For 6 crystals of space group P3m1 that contain oxygen, the table gives the volume per atom, effective hole mass, minimum direct gap and effective electron mass obtained from LDA calculations in SIESTA 5.4.2. With LDA, calculated volumes tend to be slightly too small, so the densities come out slightly too high. These results do not show whether each crystal can be made. Some are known only on paper.

| crystal | volume per atom (Å³) | hole mass (mₑ) | minimum direct gap (eV) | electron mass (mₑ) |
|---|---|---|---|---|
| Mg2Zn3Cd3O8 | 13.0 | 0.68 | 0.320 | 0.14 |
| BaGeCO | 17.2 | 1.90 | 1.148 | 0.16 |
| TiSi2GeO8 | 19.4 | 1.82 | 4.662 | 3.59 |
| LiPO2 | 11.6 | 0.49 | 2.096 | 1.13 |
| LiAsO2 | 12.7 | 0.40 | 2.024 | 1.00 |
| Mg4SiSnO8 | 11.0 | 3.32 | 2.976 | 0.42 |

The largest minimum direct gap in the table belongs to TiSi2GeO8 (4.662 eV), the smallest to Mg2Zn3Cd3O8 (0.320 eV). The minimum direct gap and the effective electron mass tend to rise together: crystals with a larger minimum direct gap mostly show a larger effective electron mass. With a minimum direct gap of 2.976 eV, Mg4SiSnO8 exceeds LiPO2 (2.096 eV) in this respect, yet the effective electron mass of Mg4SiSnO8, 0.42 mₑ, is smaller than that of LiPO2, 1.13 mₑ.